The table below lists the minimum optical phonon frequency, maximum zone-centre phonon frequency without LO shift and density of 10 crystals of space group I4/mmm, calculated with r2SCAN in VASP.

<table>
<tr><th>crystal</th><th>min. optical phonon at Γ (cm⁻¹)</th><th>max. phonon at Γ, no LO shift (cm⁻¹)</th><th>density (g/cm³)</th></tr>
<tr><td>Y2GaN3</td><td>−250.21</td><td>733.13</td><td>6.011</td></tr>
<tr><td>ScNi2Si2</td><td>173.68</td><td>463.01</td><td>5.282</td></tr>
<tr><td>Cr2Al</td><td>227.20</td><td>405.11</td><td>5.903</td></tr>
<tr><td>TiAl3</td><td>205.69</td><td>362.24</td><td>3.424</td></tr>
<tr><td>AlTc2</td><td>269.67</td><td>347.56</td><td>8.869</td></tr>
<tr><td>V2Sn</td><td>183.39</td><td>264.91</td><td>7.774</td></tr>
<tr><td>AlAu2</td><td>86.33</td><td>194.47</td><td>14.240</td></tr>
<tr><td>Pt2Mo</td><td>72.86</td><td>169.58</td><td>17.342</td></tr>
<tr><td>YAu2</td><td>72.16</td><td>166.90</td><td>12.803</td></tr>
<tr><td>In3Sn</td><td>34.54</td><td>103.06</td><td>7.212</td></tr>
</table>

Crystals with a higher density mostly had a lower maximum zone-centre phonon frequency without LO shift, though not in every case. An exception to this was found in Y2GaN3 compared with TiAl3: 6.011 g/cm³ against 3.424 g/cm³ for the density, which is higher for Y2GaN3, but 733.13 cm⁻¹ against 362.24 cm⁻¹ for the maximum zone-centre phonon frequency without LO shift, which is higher for Y2GaN3. Frequencies listed as negative in the table were imaginary frequencies. Wherever one appeared, the structure was not stable in the form that was calculated.